Here are the elastic constant C33 and volume per atom I got for 16 crystals that contain zinc. All values were calculated in SevenNet with SevenNet-l3i5.

| crystal | C33 (GPa) | volume per atom (Å³) |
|---|---|---|
| Mn3Zn2Au (P-3m1) | 200.0 | 14.7 |
| Cs2Zn3N2O (P6/mmm) | 21.7 | 29.3 |
| ZnCoTe2 (P-3m1) | 80.1 | 20.1 |
| Zn3CdSe3S (R3m) | 90.6 | 24.2 |
| MgZnO2 (R3m) | 211.1 | 12.3 |
| Sc2Zn3O6 (R3m) | 233.7 | 12.6 |
| Zn2Si2C3 (R3m) | 195.2 | 11.3 |
| Zn4SiGeO8 (P3m1) | 278.5 | 11.4 |
| Mn3ZnCd2Te6 (P312) | 61.0 | 26.0 |
| ZnCd2Se3 (I-4m2) | 62.0 | 27.7 |
| Na2ZnPt (P4/mmm) | 134.4 | 19.9 |
| Zn5SnTe6 (P3m1) | 73.3 | 31.6 |
| Zn5Te2Se2S (R3m) | 93.2 | 25.3 |
| ZnRu2Ge (P4/mmm) | 274.8 | 14.1 |
| Mg3Zn4O7 (R3m) | 217.9 | 12.3 |
| Zn5Cd2SeS6 (R3m) | 116.9 | 22.3 |

In terms of elastic constant C33, Zn4SiGeO8 was at the top with 278.5 GPa and Cs2Zn3N2O at the bottom with 21.7 GPa. There was a general tendency for a larger volume per atom to go with a lower elastic constant C33. One exception was ZnRu2Ge: its volume per atom was larger than that of Zn2Si2C3 (14.1 Å³ against 11.3 Å³), yet its elastic constant C33 was higher (274.8 GPa against 195.2 GPa). For the 4 crystals that contain tellurium, the elastic constant C33 averaged 76.9 GPa, compared with 169.7 GPa for the remaining ones.

Some of these crystals exist only on paper, and calculations like these did not tell whether all of them can be made.